**Calculated substitution energy and distance to the site's neighbours of point defects in crystals that contain aluminium**

The following table holds calculated substitution energy and distance to the site's neighbours for 18 point defects in crystals that contain aluminium. We run all calculations with PBE in VASP 6.6.1.

| crystal | crystal structure | defect | substitution energy (eV) | mean distance to neighbours (Å) |
|---|---|---|---|---|
| SrAl2Si2 | P-3m1 | Ba-doped, cell of 30 atoms | 0.2 | 3.251 |
| Al3Rh | P4/mmm | Ni-doped, cell of 32 atoms | 0.7 | 2.646 |
| AlIn5As4P2 | Pm | Si-doped, cell of 24 atoms | 1.5 | 2.586 |
| Ti2AlPt2P | R3m | Co-doped, cell of 24 atoms | 0.7 | 2.441 |
| AlGaB2N4 | P3m1 | Zn-doped, cell of 32 atoms | 1.7 | 1.934 |
| CaAl2Ge2 | P-3m1 | Ga-doped, cell of 30 atoms | 0.2 | 2.596 |
| AlInCdO4 | R3m | Pb-doped, cell of 28 atoms | 5.6 | 2.232 |
| AlTlF4 | I4/mcm | Zn-doped, cell of 24 atoms | 7.1 | 2.030 |
| AlGa2Sb3 | P3m1 | Mg-doped, cell of 36 atoms | 0.2 | 2.787 |
| AlGa5Sb6 | Cm | Mg-doped, cell of 24 atoms | 0.3 | 2.768 |
| AlNi | R-3m | Co-doped, cell of 32 atoms | 0.4 | 2.613 |
| Al3GaO6 | R3 | Si-doped, cell of 40 atoms | 1.5 | 1.862 |
| Al2AsP | P-3m1 | Sn-doped, cell of 48 atoms | 1.4 | 2.770 |
| Ta2NbAl9 | Fmmm | V-doped, cell of 36 atoms | 0.2 | 2.800 |
| Al2B3P5 | R3m | Zn-doped, cell of 30 atoms | 0.6 | 2.284 |
| AlGa4InSb6 | P3m1 | Zn-doped, cell of 36 atoms | 0.4 | 2.673 |
| NbAlO4 | Cmmm | Mo-doped, +2% biaxial strain in the (001) plane, cell of 24 atoms | 2.7 | 1.987 |
| AlRh | CsCl type | Zn-doped, cell of 32 atoms | 0.8 | 2.625 |

On average, the substitution energy comes to 3.3 eV for the 3 crystals that contain oxygen and to 1.1 eV for the rest. As a rule, where the substitution energy is higher, the distance to the site's neighbours is smaller. Compare Sn-doped Al2AsP with Ga-doped CaAl2Ge2: Sn-doped Al2AsP has the higher substitution energy, 1.4 eV against 0.2 eV, while its distance to the site's neighbours of 2.770 Å is larger than the 2.596 Å of Ga-doped CaAl2Ge2.

The defect energies assume neutral defects and atoms exchanged with the pure elements.